# Computed surface energy and mean nearest-neighbour distance for films that contain cobalt

Calculation setup: MEAM, code LAMMPS 22 Jul 2025. The table gives surface energy and mean nearest-neighbour distance for 17 films that contain cobalt.

| crystal | crystal structure | film | surface energy (J/m²) | mean nearest-neighbour distance (Å) |
|---|---|---|---|---|
| CoPt(11-20) | R-3m | 6.8 Å | 2.297 | 2.5976 |
| CoPd(11-20) | R-3m | 6.6 Å | 2.037 | 2.5626 |
| TiCo(110) | CsCl type | 10.5 Å | 2.804 | 2.5008 |
| CoNi2(100) | C2/m | 18.0 Å | 1.700 | 2.4758 |
| Al5CoNi4(110) | P4/mmm | 8.0 Å | 1.528 | 2.4535 |
| Co2Pd(110) | I4/mmm | 7.5 Å | 2.138 | 2.4496 |
| Co6Pd(100) | C2/m | 8.4 Å | 2.130 | 2.4391 |
| Fe3Co2Ni(100) | Cmmm | 5.7 Å | 2.283 | 2.4356 |
| MnFe2Co(110) | P4mm | 8.0 Å | 1.968 | 2.4336 |
| Fe2CoNi3(100) | C2 | 4.1 Å | 1.876 | 2.4303 |
| CoNi(110) | P4/mmm | 6.9 Å | 1.982 | 2.4290 |
| FeCo(100) | C2/m | 16.9 Å | 2.422 | 2.4260 |
| AlCo(110) | CsCl type | 12.1 Å | 1.768 | 2.4231 |
| Fe2Co(100) | Fmmm | 5.6 Å | 2.384 | 2.4166 |
| Fe4Co(100) | C2/m | 5.7 Å | 2.486 | 2.4075 |
| Al2CoNi(100) | P2_1 | 9.1 Å | 1.527 | 2.3749 |
| AlCoNi(110) | half-Heusler | 9.7 Å | 1.112 | 2.3580 |

Sorted by mean nearest-neighbour distance, the surface energy values are scattered without a clear pattern. The highest surface energy in the table belongs to TiCo(110) (2.804 J/m²), the lowest to AlCoNi(110) (1.112 J/m²). Splitting the table, the 4 crystals that contain aluminium average 1.484 J/m² in surface energy, against 2.193 J/m² for all others.